All values in the table are calculated. They cover the layer spacing, minimum direct gap and mean nearest-neighbour distance of 12 sheets that contain sulfur and come from rev-vdW-DF2 runs in CP2K 2026.2.

| crystal | form | layer spacing (Å) | minimum direct gap (eV) | mean nearest-neighbour distance (Å) |
|---|---|---|---|---|
| GeBiSbS4 | 2 layers | 12.346 | 0.55 | 2.743 |
| ZrSeS | 4 layers | 6.047 | 1.19 | 2.615 |
| ZrHfS4 | 2 layers | 5.761 | 1.07 | 2.539 |
| ZrHf3S8 | 2 layers | 5.766 | 1.12 | 2.535 |
| Ge2SeS | 2 layers | 5.435 | 1.30 | 2.509 |
| Nb2Sn3S10 | 2 layers | 5.694 | 0.49 | 2.487 |
| GeS | 3 layers | 5.308 | 1.47 | 2.469 |
| W2MoSe2S4 | 2 layers | 6.363 | 1.64 | 2.441 |
| HfPtS4 | 2 layers | 5.708 | 1.18 | 2.437 |
| WS2 | turned 180°, S over W | 6.227 | 1.86 | 2.418 |
| MoS2 | 4 layers | 6.143 | 1.69 | 2.413 |
| PtS2 | turned 180°, S over S | 6.167 | 1.53 | 2.400 |

The largest minimum direct gap belongs to WS2 (1.86 eV), the smallest minimum direct gap to Nb2Sn3S10 (0.49 eV). In most cases a crystal with a larger mean nearest-neighbour distance has a smaller minimum direct gap. The tendency does not hold for ZrSeS against Nb2Sn3S10: the mean nearest-neighbour distance is larger for ZrSeS (2.615 Å against 2.487 Å), whereas its minimum direct gap is larger (1.19 eV against 0.49 eV).